We calculated the maximum zone-centre phonon frequency without LO shift and volume per atom of 15 crystals of space group P2_1/m with PBE+D3(BJ) in VASP. The results are collected in the table.

| crystal | max. phonon at Γ, no LO shift (cm⁻¹) | volume per atom (Å³) |
|---|---|---|
| ZnSnO2 | 570 | 15.0 |
| Ga2SeS | 334 | 22.2 |
| LiHO | 3706 | 7.1 |
| In2SeS | 284 | 24.6 |
| CdSCl | 321 | 22.3 |
| HfTiN2Cl2 | 783 | 17.9 |
| GeSeS | 346 | 20.9 |
| NaHO | 3688 | 9.9 |
| ZnSn2O3 | 536 | 17.2 |
| MgHgI4 | 296 | 39.7 |
| HfSeS | 311 | 23.0 |
| HfS3 | 506 | 19.8 |
| TiS3 | 539 | 17.8 |
| V2O5 | 1084 | 11.6 |
| ZrS3 | 515 | 20.2 |

Of the crystals listed, MgHgI4 has the largest volume per atom (39.7 Å³) and LiHO the smallest (7.1 Å³). In general, the volume per atom is smaller where the maximum zone-centre phonon frequency without LO shift is higher. The tendency fails for HfTiN2Cl2 and ZnSn2O3. Although HfTiN2Cl2 has the higher maximum zone-centre phonon frequency without LO shift, 783 cm⁻¹ against 536 cm⁻¹, its volume per atom of 17.9 Å³ is larger than the 17.2 Å³ of ZnSn2O3. The 5 crystals that contain oxygen have a mean volume per atom of 12.2 Å³. For the others, the mean is 22.8 Å³. The volume per atom neither rises nor falls consistently down the group in the series TiS3 17.8 Å³, ZrS3 20.2 Å³, HfS3 19.8 Å³.